Net spin moments per atom of crystals that contain chromium

This entry collects net spin moments per atom of 10 crystals that contain chromium. We calculated everything with r2SCAN, using VASP 6.6.1. Structures come from an earlier relaxation with PBE+U. The mean atomic mass is not a calculated result. It follows directly from the formula.

| crystal | net moment per atom (μB) | mean atomic mass (u) |
|---|---|---|
| LiCrPO4 (Pnma) | 0.00 | 22 |
| Li8Cr2Cu3O10 (P1) | 0.04 | 22 |
| Na3CrP2O8 (C2/c) | 0.21 | 22 |
| Cr3Co3O8 (R-3m) | 0.21 | 33 |
| CsRb2Cr2F9 (P6_3/mmc) | 0.00 | 41 |
| Cr4Ir2O9F2 (C2/m) | 0.59 | 46 |
| Ba3CrF10 (Cmcm) | 0.14 | 47 |
| Rb2CrW3O12 (C2/m) | 0.11 | 54 |
| Ta2CrO6 (P4_2/mnm) | 0.00 | 57 |
| Ba3SrCrO6 (C2/c) | 0.18 | 59 |

We see no clear connection between net spin moment per atom and mean atomic mass for these crystals.